This page collects the maximum atomic spin moments of 12 crystals that contain oxygen, as calculated with r2SCAN in VASP 6.6.1. The crystal structures were relaxed beforehand with PBE+U. The mean atomic mass depends only on the formula, so it is not an outcome of the calculations.

\begin{tabular}{lrr}
\hline
crystal & max. spin moment of an atom (μB) & mean atomic mass (u) \\
\hline
Na14Mn2O9 (P-3) & 4.4 & 23.0 \\
Li2Ti7Cr2O19 (C2/m) & 2.1 & 25.2 \\
Na2VFeO4 (C2) & 4.1 & 27.1 \\
MnCr2Co2O8 (C2/m) & 2.9 & 31.1 \\
FeCuSe2O8 (C2/m) & 3.9 & 33.8 \\
Ca3InNiO6 (R-3c) & 1.0 & 35.4 \\
Mn3TeO6 (R-3) & 4.5 & 38.8 \\
Y2MnZn2O7 (P-42\_1m) & 2.8 & 39.6 \\
Zn8CoNiO10 (Cm) & 2.6 & 40.0 \\
CsNa2FeO3 (Pmmn) & 3.6 & 40.4 \\
MgVPtO4 (Imma) & 2.0 & 47.8 \\
Ba2GaFeO5 (Ima2) & 4.0 & 53.4 \\
\hline
\end{tabular}

In this set, Ca3InNiO6 has the smallest maximum atomic spin moment, at 1.0 μB, and Mn3TeO6 the largest maximum atomic spin moment, at 4.5 μB. Knowing the maximum atomic spin moment of a crystal in this table tells one little about its mean atomic mass. Of the crystals in the table, 3 contain sodium. Their mean maximum atomic spin moment is 4.0 μB, while that of the others is 2.9 μB.